**Calculated volume per atom and density for crystals of three elements**

The table below lists volume per atom and density for 15 crystals of three elements. All values were calculated with SevenNet-l3i5 in SevenNet 0.13.0.

```
crystal   structure  volume per atom (Å³)  density (g/cm³)
TaMoC2         Pmm2                 10.93            11.43
LuNi4P2    P4_2/mnm                 12.65             8.84
BaPtSb        P-6m2                 30.35             8.28
Hg4TeS3       P-4m2                 29.32             7.26
Al2NiCu2        R3m                 12.78             6.23
HfTiSi4        F222                 15.12             6.20
ZnHgS2         P3m1                 23.52             5.83
Mg4Cd3O7       C2/m                 11.49             5.64
Sc5InN6        C2/m                 11.77             4.98
LiGaO2         R-3m                  9.19             4.91
Al2InN3      Cmc2_1                 12.16             4.80
MgNb2O6     P-42_1m                 12.03             4.69
AlGa5P6          Cm                 20.82             3.73
SrScSi4       I-4m2                 20.40             3.32
CsMgCl3    P6_3/mmc                 30.00             2.92
```

Sorting by density doesn't bring the volume per atom into any clear order. Take the mean atomic mass in u and divide it by the volume per atom in Å³. Multiply by 1.6605. That gives the density in g/cm³. TaMoC2 has the highest density in the table, at 11.43 g/cm³. CsMgCl3 has the lowest, at 2.92 g/cm³.